**Crystals of space group C2 that contain oxygen: lattice parameter c, band gap and volume per atom**

Here we compare 8 crystals of space group C2 that contain oxygen. For each, the table gives the lattice parameter c, band gap and volume per atom. These were calculated with r2SCAN+rVV10, using the unnamed code.

```
crystal   c (Å)  band gap (eV)  volume per atom (Å³)
Li4HfCO6  5.708           5.02                  10.5
Li4GeCO6  5.593           5.01                   9.6
Li4ZrCO6  5.762           4.99                  10.7
Li4TiCO6  5.555           4.63                   9.8
LaYNb2O8  5.140           4.14                  13.0
ZrWO5     5.457           1.89                  14.3
NbI2O     7.528           1.05                  27.1
V2MnCdO7  4.934           1.03                  13.0
```

A larger band gap usually means a smaller volume per atom in this table. The link is a tendency, not an exact one. One exception is ZrWO5 against V2MnCdO7. ZrWO5 has the larger band gap (1.89 eV against 1.03 eV). Yet its volume per atom is larger: 14.3 Å³ against 13.0 Å³. Down one group, in the series Li4TiCO6 4.63 eV, Li4ZrCO6 4.99 eV, Li4HfCO6 5.02 eV, the band gap increases steadily. Keep one limit in mind. Such calculations cannot show that every crystal here can be made. Some have only been described on paper.